### Crystals that contain boron compared by volume per atom, Young's modulus, bulk modulus and elastic constant C11

Here are 10 crystals that contain boron, each with its volume per atom, Young's modulus, bulk modulus and elastic constant C11. None of these numbers is measured. They come from optB88-vdW calculations that I ran in CP2K 2026.2.

| crystal | structure | volume per atom (Å³) | Young's modulus (GPa) | bulk modulus (GPa) | C11 (GPa) |
|---|---|---|---|---|---|
| InBSb2 | R3m | 27.5 | 57 | 48 | 68 |
| Al3BAs2P2 | P3m1 | 19.9 | 125 | 82 | 149 |
| BP | P6_3/mmc | 16.2 | 116 | 71 | 398 |
| B2PN | P-6m2 | 12.4 | 111 | 90 | 425 |
| BP | zinc blende | 11.8 | 366 | 159 | 340 |
| TiB | rock salt | 11.7 | 211 | 173 | 406 |
| BaB6 | Pm-3m | 11.2 | 301 | 144 | 373 |
| SrB6 | Pm-3m | 10.5 | 269 | 148 | 414 |
| LaB6 | Pm-3m | 10.3 | 308 | 173 | 461 |
| YB6 | Pm-3m | 9.8 | 206 | 172 | 454 |

I see a general tendency for the volume per atom to be smaller when the bulk modulus is higher. It is a tendency, not a law. The tendency does not hold for BP (zinc blende) compared with BaB6. Although the bulk modulus of BP (zinc blende) is higher (159 GPa against 144 GPa), its volume per atom, 11.8 Å³, is larger than the 11.2 Å³ of BaB6. The volumes per atom range from 9.8 Å³ for YB6 up to 27.5 Å³ for InBSb2.